# Computed density and maximum zone-centre phonon frequency without LO shift of crystals that contain hafnium

For 8 crystals that contain hafnium, the density and maximum zone-centre phonon frequency without LO shift listed in the table are results of calculations carried out with MACE at the MACE-MPA-0 level.

```
crystal,density (g/cm³),"max. phonon at Γ, no LO shift (cm⁻¹)"
Hf3WC4 (Pm-3m),13.4,612.25
Hf4CoCu (C2/m),12.7,151.94
HfCuPbO4 (I4mm),8.8,648.53
BaSrHfPbO6 (F-43m),7.7,748.15
Zr2HfNbO8 (P2/m),7.3,638.41
SrZrHfSnO6 (R3m),6.4,780.87
HfNbSi2O8 (P-4m2),6.2,785.42
Mg2HfTiO6 (P4mm),4.4,853.67
```

The highest maximum zone-centre phonon frequency without LO shift in the set belongs to Mg2HfTiO6 (853.67 cm⁻¹), and the lowest to Hf4CoCu (151.94 cm⁻¹). On the whole, the maximum zone-centre phonon frequency without LO shift and the density move in opposite directions: where the maximum zone-centre phonon frequency without LO shift is higher, the density is usually lower. One departure from the trend concerns Hf3WC4 and Hf4CoCu. Although the maximum zone-centre phonon frequency without LO shift of Hf3WC4 is higher, at 612.25 cm⁻¹ compared with 151.94 cm⁻¹, its density is higher, 13.4 g/cm³ against 12.7 g/cm³. It should be kept in mind that such calculations cannot establish whether every one of these crystals can actually be made, and some are known only on paper.